This table holds density of states near the Fermi level and substitution energy of 11 aluminium-doped crystals, each computed with r2SCAN using GPAW 26.7.0.

```
crystal      crystal structure                      defect  DOS within 0.4 eV of the Fermi level (states/eV per atom)  substitution energy (eV)
Ti3Co3SiGe2                P-6  Al-doped, cell of 27 atoms                                                       0.65                      0.32
Ca3Rh4Sn13               Pm-3n  Al-doped, cell of 40 atoms                                                       0.37                      0.30
Si5Ge2Sn                  P3m1  Al-doped, cell of 32 atoms                                                       0.08                      0.14
MoSi2                   I4/mmm  Al-doped, cell of 27 atoms                                                       0.20                      0.11
Si4GeC                    P3m1  Al-doped, cell of 24 atoms                                                       0.10                      0.07
Ga2InAu2              P6_3/mmc  Al-doped, cell of 30 atoms                                                       0.30                     -0.01
WSiC2                   P6_3mc  Al-doped, cell of 32 atoms                                                       0.36                     -0.11
Ga2SbAs                    R3m  Al-doped, cell of 28 atoms                                                       0.02                     -0.26
Si7C                        R3  Al-doped, cell of 32 atoms                                                       0.14                     -0.30
Nb                         bcc  Al-doped, cell of 32 atoms                                                       1.28                     -0.87
Si5Pb                     P3m1  Al-doped, cell of 24 atoms                                                       0.09                     -1.04
```

No clear link between the density of states near the Fermi level and the substitution energy is visible here. The density of states near the Fermi level ranges from 0.02 states/eV per atom for Al-doped Ga2SbAs to 1.28 states/eV per atom for Al-doped Nb.